Crystals of four elements compared by net spin moments per atom

We calculated the net spin moments per atom for 9 crystals of four elements with r2SCAN in VASP, and the results are listed below. The crystal structures themselves come from an earlier relaxation with PBE+U, a separate method. The mean atomic mass in the table is not a result of the calculations. It follows directly from the chemical formula.

| crystal | mean atomic mass (u) | net moment per atom (μB) |
|---|---|---|
| NaCo3O2F6 (P2_1/c) | 28.8 | 0.000 |
| V6Zn2NiO18 (P-1) | 29.0 | 0.074 |
| Mn3FeCo2O8 (R-3m) | 33.3 | 0.779 |
| Sr2Ti2MnO7 (P-42_1m) | 36.5 | 0.000 |
| Cr2CoTeO6 (Immm) | 38.7 | 0.000 |
| Sr5Mn2InO10 (I4/mmm) | 45.7 | 0.389 |
| SrLu2MnF10 (I4/mmm) | 48.7 | 0.357 |
| NaMnTlO4 (Cmcm) | 49.5 | 0.000 |
| Ba3Ni2O5F2 (I4/mmm) | 53.9 | 0.167 |

The crystals that contain manganese, 5 in all, have a mean net spin moment per atom of 0.305 μB, while the other crystals have a mean of 0.060 μB. For this set of crystals, there is no clear link between the net spin moment per atom and the mean atomic mass.